Comparing ionisation energy and band gap across films that contain oxygen

This table gives calculated ionisation energy and band gap for 13 films that contain oxygen. All values come from WC calculations that we run in SIESTA. The calculations use crystal structures that we relax beforehand with PBEsol.

| crystal | crystal structure | film | ionisation energy (eV) | band gap (eV) |
|---|---|---|---|---|
| Y2O3(0001) | R-3c | 5.0 Å | 3.249 | 2.70 |
| LaYO3(010) | – | 8 Å, La at the surface | 4.123 | 3.45 |
| LaTaN2O(110) | Fmmm | 11.2 Å | 4.626 | 1.15 |
| AlCuO2(11-20) | P6_3/mmc | 4.3 Å | 4.854 | 1.40 |
| TaCrO4(100) | Pmn2_1 | 7.6 Å | 5.136 | 0.15 |
| Ag2O(111) | Pn-3m | 5.4 Å | 5.385 | 0.77 |
| La2ScInO6(010) | P2_1/c | 11.7 Å | 5.603 | 2.93 |
| Y2ScAlO6(11-20) | P-6m2 | 3.5 Å | 5.793 | 3.79 |
| LiSiNO(100) | Pca2_1 | 10.4 Å | 6.046 | 3.61 |
| LiIO3(10-10) | P6_3 | 9.4 Å | 6.484 | 3.52 |
| LiTaO3(11-20) | R3c | 10.3 Å | 6.720 | 3.36 |
| Al2O3(0001) | R-3c | 8.7 Å | 6.795 | 5.03 |
| Sc2Si2O7(110) | C2/m | 15.2 Å | 7.108 | 4.04 |

At 7.108 eV, the ionisation energy of Sc2Si2O7(110) is the highest ionisation energy in the table. The lowest ionisation energy belongs to Y2O3(0001), with 3.249 eV. As a rule, the table shows a larger band gap for crystals whose ionisation energy is higher. The trend breaks for TaCrO4(100) and Y2O3(0001). Although the ionisation energy of TaCrO4(100) is higher (5.136 eV, compared with 3.249 eV for Y2O3(0001)), the band gap of TaCrO4(100) is smaller (0.15 eV, compared with 2.70 eV). If we split the table, the 3 crystals that contain yttrium reach a mean ionisation energy of 4.388 eV, and the rest reach 5.876 eV.